Calculated density and formation energy for crystals that contain hafnium

The density and formation energy of 12 crystals that contain hafnium were calculated with PET-MAD-S 1.6, using UPET 0.3.1, and are given in the table. The mean atomic mass is fixed by the formula and is not a result of the runs.

| crystal | structure | mean atomic mass (u) | density (g/cm³) | formation energy (eV/atom) |
|---|---|---|---|---|
| MgHfF6 | R-3 | 39.6 | 4.181 | -4.0097 |
| Mg4HfN4 | P-43m | 36.9 | 4.728 | -0.9547 |
| HfTi7Si8 | Pmmm | 46.1 | 5.155 | -0.5181 |
| HfTiSi2 | P2_1/m | 70.6 | 7.367 | -0.8130 |
| Zr2HfTiN4 | Cmme | 58.1 | 8.440 | -1.9387 |
| Hf2Ti2NbC5 | Imm2 | 60.6 | 8.887 | -1.0106 |
| ZrHfGe2 | Pmmn | 103.7 | 9.192 | -0.5211 |
| Hf2Ti2CN3 | R-3m | 63.3 | 9.711 | -1.7421 |
| HfS | rock salt | 105.3 | 10.352 | -1.3285 |
| HfTaSi2 | Cmmm | 103.9 | 10.403 | -0.3097 |
| ZrHf6TiC2N6 | Pm | 82.4 | 11.694 | -1.7584 |
| Hf4CN3 | Cmmm | 96.0 | 13.435 | -1.7676 |

A higher density generally goes with a higher mean atomic mass here, though not in every case. Compare Hf4CN3 and HfS. Hf4CN3 has a higher density (13.435 g/cm³ vs 10.352 g/cm³), but its mean atomic mass is lower: 96.0 u vs 105.3 u.

HfS has the heavier atoms but is less dense than Hf4CN3, because its atoms take up more room (16.886 Å³ per atom against 11.865 Å³). Density averages 10.932 g/cm³ over the 4 crystals that contain carbon and 7.477 g/cm³ over the remaining ones. Density is highest for Hf4CN3 (13.435 g/cm³) and lowest for MgHfF6 (4.181 g/cm³).